This table holds surface energy and mean nearest-neighbour distance for 13 films with (110) faces. The values come from MACE-MPA-0 calculations run in MACE.

```
crystal       crystal structure    film  surface energy (J/m²)  mean nearest-neighbour distance (Å)
NiRu3(110)               Cmc2_1  13.5 Å                   2.94                                 2.57
Co(110)                     fcc   6.1 Å                   2.62                                 2.40
AgW4(110)                I4/mmm   6.8 Å                   2.25                                 2.65
FeCo2Pt(110)               Pmmm   6.3 Å                   1.79                                 2.50
BP(110)             zinc blende  11.3 Å                   1.70                                 1.92
AlNiCu(110)                I4mm   8.2 Å                   1.40                                 2.46
IrSnO4(110)              I4_1md   9.3 Å                   1.24                                 1.99
NiSi2(110)             fluorite   5.7 Å                   1.21                                 2.32
TiTaO4(110)              I4_1md   9.5 Å                   0.73                                 1.93
SrTe(110)             rock salt   7.1 Å                   0.63                                 3.30
La2CuSi(110)             P4/mmm   5.1 Å                   0.61                                 2.93
HfSnS4(110)                Imma   5.2 Å                   0.37                                 2.44
InBi(110)           zinc blende   9.5 Å                   0.26                                 2.94
```

Of all entries, SrTe(110) has the largest mean nearest-neighbour distance (3.30 Å) and BP(110) the smallest mean nearest-neighbour distance (1.92 Å). Sorting the crystals by surface energy leaves the mean nearest-neighbour distances without a clear trend.